The rows hold 17 crystals of space group P2/m. Their volume per atom and density are calculated values, obtained with PBEsol in GPAW. The mean atomic mass was not computed. It is read off the chemical formula.

| crystal | mean atomic mass (u) | volume per atom (Å³) | density (g/cm³) |
|---|---|---|---|
| SrZrNbPbO6 | 57.5 | 13.4 | 7.1 |
| VW3Si8 | 68.9 | 13.2 | 8.7 |
| Al7Co3Ni2Pt2 | 62.4 | 12.4 | 8.4 |
| Pt3SnTe8 | 143.7 | 25.5 | 9.4 |
| Pb3SeS2 | 127.4 | 26.5 | 8.0 |
| ZnCdAu2 | 142.9 | 17.1 | 13.9 |
| CaIn2C2 | 58.7 | 17.6 | 5.5 |
| TaW3Si8 | 79.8 | 13.7 | 9.7 |
| Sn6SeS5 | 79.3 | 24.0 | 5.5 |
| Al2GaTl | 82.0 | 19.9 | 6.8 |
| SrHf5 | 163.3 | 24.2 | 11.2 |
| HfTiTa4Nb4C10 | 72.1 | 11.0 | 10.9 |
| Ag3AuSn4 | 124.4 | 22.4 | 9.2 |
| InCu7O4 | 52.0 | 13.8 | 6.2 |
| BaCaMg4As4 | 57.4 | 24.9 | 3.8 |
| ZrTa7C8 | 90.9 | 11.2 | 13.5 |
| ZrHf2In3C6 | 72.1 | 13.0 | 9.2 |

Crystals with a higher mean atomic mass tend to have a higher density. One exception is Pb3SeS2. Its mean atomic mass is higher than that of HfTiTa4Nb4C10, 127.4 u against 72.1 u. Yet its density is lower, 8.0 g/cm³ against 10.9 g/cm³. The density of Pb3SeS2 is below that of HfTiTa4Nb4C10, though Pb3SeS2 has the heavier atoms. Each atom of Pb3SeS2 takes 26.5 Å³, against 11.0 Å³. Since density is mean atomic mass divided by volume per atom, that is the whole reason. The density ranges from 3.8 g/cm³ for BaCaMg4As4 to 13.9 g/cm³ for ZnCdAu2. Pt3SnTe8 and ZnCdAu2 match in mean atomic mass (143.7 u, 142.9 u) but not in density (9.4 g/cm³, 13.9 g/cm³). Of the crystals, 3 contain tantalum. Their mean density is 11.4 g/cm³, against 8.1 g/cm³ for the others.